# Computed band gap and electron affinity across films that contain sodium

The table below lists the band gap and electron affinity of 7 films that contain sodium, all calculated with PBE in the unnamed code.

```
crystal            crystal structure                     film  band gap (eV)  electron affinity (eV)
Na3BiO4(100)                   I-42m                   13.1 Å           0.72                    5.13
K2NaAlAs2(010)                  Ibam                   22.7 Å           0.79                    1.24
Na5La3Lu2O10(110)                  –   8 Å, Lu at the surface           1.99                    2.30
NaBiS2(11-20)                   R-3m                    4.1 Å           2.29                    2.66
Na3LiI4(10-10)                  R-3m                    5.2 Å           3.05                    2.62
NaNbO3(10-11)                    R-3                    4.5 Å           3.90                    2.57
K3Na2Cl5(110)                      –  11 Å, Na at the surface           3.90                    2.42
```

There is no obvious connection between the electron affinity and the band gap across these crystals.